Below are 12 crystals that contain cobalt. Their maximum lasting d-shell moment and maximum instantaneous d-shell moment were computed at the PBEsol+DMFT level with w2dynamics 1.1.5 on the bands of Quantum ESPRESSO 7.5. The crystal structures were relaxed beforehand with PBEsol. DMFT describes the paramagnet at 600 K. The mean atomic masses require no calculation. They are taken from the formulas.

| crystal | structure | max. lasting moment of a d shell (μB) | max. instantaneous moment of a d shell (μB) | mean atomic mass (u) |
|---|---|---|---|---|
| CoCN2 | P6_3/mmc | 0.29 | 1.3 | 25 |
| TiCo | CsCl type | 0.43 | 1.6 | 53 |
| Co3Ni2IrRu2 | Pmmm | 0.87 | 1.6 | 86 |
| Co6CuPd | Pmm2 | 0.90 | 1.6 | 65 |
| CoNi2 | CdI2 type | 0.94 | 1.7 | 59 |
| Co3Ni7PdPt | Pmmm | 1.49 | 1.8 | 74 |
| Ga2Fe4Co | R-3m | 1.91 | 2.4 | 60 |
| FeCo2Ni | P4/mmm | 2.08 | 2.5 | 58 |
| Mn4Al5Co | P4/mmm | 2.27 | 2.8 | 41 |
| Mn2AlCo | F-43m | 2.38 | 2.8 | 49 |
| Mn2CoPt | P4/mmm | 2.31 | 2.9 | 91 |
| MnCo2Sn3 | Imma | 2.77 | 3.1 | 88 |

The maximum instantaneous d-shell moment ranges from 1.3 μB for CoCN2 to 3.1 μB for MnCo2Sn3. So MnCo2Sn3 has the largest value, and CoCN2 has the smallest. Next we compare the maximum instantaneous d-shell moment with the maximum lasting d-shell moment. Crystals with a larger maximum instantaneous d-shell moment mostly have a larger maximum lasting d-shell moment as well. An exception to the trend: Mn2CoPt has a larger maximum instantaneous d-shell moment than Mn2AlCo (2.9 μB against 2.8 μB), but a smaller maximum lasting d-shell moment (2.31 μB against 2.38 μB). We now average the maximum instantaneous d-shell moment over two groups. For the 4 crystals that contain manganese, the mean is 2.9 μB. For all others it is 1.8 μB.